Listed below are 9 crystals of two elements together with their Sommerfeld coefficient and maximum instantaneous d-shell moment. These values were obtained from PBEsol+DMFT calculations in w2dynamics. The geometries were taken from an earlier relaxation with r2SCAN. The calculations assume a paramagnet at 600 K.

| crystal | structure | Sommerfeld coefficient γ (mJ/(K²·mol of atoms)) | max. instantaneous moment of a d shell (μB) |
|---|---|---|---|
| VS | Pnma | 3.823 | 1.91 |
| Mo2Si | P-31m | 1.039 | 1.76 |
| Nb2Ru | I4/mmm | 2.743 | 1.73 |
| NbGe2 | P6_222 | 1.346 | 1.73 |
| NbSi2 | I4/mmm | 0.749 | 1.72 |
| Ta3Mo2 | R-3m | 1.839 | 1.71 |
| MoN | NiAs type | 1.213 | 1.66 |
| TiSi | Pnma | 0.668 | 1.64 |
| Ba3Co | Cmmm | 4.450 | 1.25 |

The values of Sommerfeld coefficient do not follow those of maximum instantaneous d-shell moment in any recognizable pattern here. For Nb2Ru and NbSi2, the maximum instantaneous d-shell moment differs only slightly (1.73 μB against 1.72 μB), whereas the Sommerfeld coefficient differs markedly (2.743 mJ/(K²·mol of atoms) against 0.749 mJ/(K²·mol of atoms)). The largest maximum instantaneous d-shell moment in the table belongs to VS (1.91 μB). The smallest belongs to Ba3Co (1.25 μB).